### Data brief on crystals that contain sulfur: formation energy and density

This brief covers 12 crystals that contain sulfur. The formation energy and density in the table come from my LDA calculations in SIESTA. Unlike the other columns, the mean atomic mass follows from the formula alone.

```
crystal             formation energy (eV/atom)  mean atomic mass (u)  density (g/cm³)
GeAs2Te2S2 (R3m)                         -0.04                  77.4            5.717
ReMoS4 (C2/m)                            -0.88                  68.4            6.858
LiMg2GaS4 (I-42m)                        -1.35                  31.7            2.514
Ga4In2Se3S3 (Cm)                         -0.62                  70.1            4.911
NbW3Se4S4 (Pm)                           -0.89                  90.7            8.089
VW2MoS8 (Pmm2)                           -1.15                  64.3            6.422
Ba3CaRu2S9 (P-3m1)                       -1.32                  62.8            4.706
Mo3SnS8 (P-6m2)                          -0.87                  55.3            5.127
Zr3S (P6_322)                            -0.92                  76.4            6.136
GeS2 (CdI2 type)                         -0.42                  45.6            4.030
ReWTe2S2 (Pm)                            -0.45                 114.9            8.861
CaCuS2 (P4/mmm)                          -1.19                  41.9            3.720
```

On the whole, the mean atomic mass follows the density: a higher density mostly comes with a higher mean atomic mass. Compare ReMoS4 with GeAs2Te2S2: ReMoS4 has the higher density (6.858 g/cm³ versus 5.717 g/cm³), but a mean atomic mass (68.4 u) that is lower than that of GeAs2Te2S2 (77.4 u). Density follows from mean atomic mass divided by volume per atom. For GeAs2Te2S2 the volume per atom, 22.5 Å³, exceeds that of ReMoS4, 16.6 Å³, by more than its mass exceeds that of ReMoS4, so GeAs2Te2S2 ends up the less dense crystal.